Calculated net spin moment per atom and density of states near the Fermi level for a set of crystals that contain molybdenum

For 6 crystals that contain molybdenum, the net spin moment per atom and density of states near the Fermi level given here were obtained from calculations with PW91, performed in GPAW 26.7.0. Structural relaxation preceded these calculations and was performed with PBEsol. The mean atomic mass given in the table is not a result of the calculations. It follows directly from the chemical formula.

```
crystal            net moment per atom (μB)  mean atomic mass (u)  DOS within 0.2 eV of the Fermi level (states/eV per atom)
MnMoB2O6 (R-3)                        0.700                    27                                                        0.4
MoO2 (rutile)                         0.647                    43                                                        0.4
MoO2 (I4_1/amd)                       0.616                    43                                                        0.5
Co3Ru2Mo (P3m1)                       0.503                    79                                                        1.2
Rb2HgMoF6 (Fm-3m)                     0.200                    58                                                        0.8
Co4Ir2WMo (Amm2)                      0.185                   112                                                        0.8
```

Crystals with a higher mean atomic mass generally have a smaller net spin moment per atom, although the relation is not strict. A counterexample is provided by Co3Ru2Mo and Rb2HgMoF6. With a mean atomic mass of 79 u, Co3Ru2Mo exceeds the 58 u of Rb2HgMoF6 in this respect, yet its net spin moment per atom is larger: 0.503 μB, as opposed to 0.200 μB for Rb2HgMoF6. The values of the net spin moment per atom span the interval between 0.185 μB, found for Co4Ir2WMo, and 0.700 μB, found for MnMoB2O6.